**Crystals that contain titanium: Young's modulus and minimum optical phonon frequency**

For 8 crystals that contain titanium, the table gives Young's modulus and minimum optical phonon frequency as calculated with SevenNet-0 in SevenNet.

\begin{tabular}{lrrr}
\hline
crystal & structure & Young's modulus (GPa) & min. optical phonon at Γ (cm⁻¹) \\
\hline
Ti2V2WMo & C2/m & 85 & 60 \\
La2Ti3AuSi4 & P-4m2 & 95 & 60 \\
Ti2CuAg & P3m1 & 49 & 67 \\
TiTaAl2 & Pmmm & 72 & 69 \\
Hf2Ti3NbN6 & Cm & 272 & 84 \\
TiWSi2 & Pmc2\_1 & 143 & 90 \\
TiCrB3 & Cmcm & 241 & 119 \\
Zr3Ti2N5 & C2/m & 301 & 149 \\
\hline
\end{tabular}

Crystals with a higher minimum optical phonon frequency mostly have a higher Young's modulus as well, though not without exceptions. Compare TiTaAl2 with La2Ti3AuSi4: TiTaAl2 has the higher minimum optical phonon frequency, 69 cm⁻¹ against 60 cm⁻¹, and still its Young's modulus (72 GPa) is lower than that of La2Ti3AuSi4 (95 GPa).